Computed maximum shift of a host atom and outward shift of the neighbours, silicon vacancies

Calculated maximum shift of a host atom and outward shift of the neighbours for 8 silicon vacancies are tabulated here. Method: Tersoff, program: LAMMPS.

```
crystal,crystal structure,defect,max. shift of a host atom (Å),mean outward shift of neighbours (Å)
Si5Ge,Imm2,"Si vacancy (next to 4 Si), cell of 29 atoms",0.589,-0.1
Si2C,Imm2,"Si vacancy (next to 4 Si), cell of 29 atoms",0.301,0.0
Si5Ge3,C2/c,"Si vacancy (site 2 of 3), cell of 31 atoms",0.199,0.2
SiC,P6_3mc,"Si vacancy (site 2 of 3), cell of 47 atoms",0.247,0.2
Si9Ge,I-4,"Si vacancy (site 2 of 3), cell of 39 atoms",0.238,0.2
Si2Ge,P3m1,"Si vacancy (site 1 of 8), cell of 47 atoms",0.256,0.1
Si5C,I-4m2,"Si vacancy (site 2 of 3), cell of 53 atoms",0.452,-0.4
SiGe,Pmma,"Si vacancy, cell of 31 atoms",0.231,0.2
```

Crystals with a larger outward shift of the neighbours mostly have a smaller maximum shift of a host atom. The comparison between the Si vacancy in Si5Ge and the Si vacancy in Si5C breaks the pattern. The outward shift of the neighbours is −0.1 Å for the Si vacancy in Si5Ge and −0.4 Å for the Si vacancy in Si5C, but the maximum shift of a host atom of the Si vacancy in Si5Ge, 0.589 Å, is larger than the 0.452 Å found for the Si vacancy in Si5C. Crystals that contain carbon, 3 in all, show a mean outward shift of the neighbours of −0.1 Å. For the others the mean is 0.1 Å.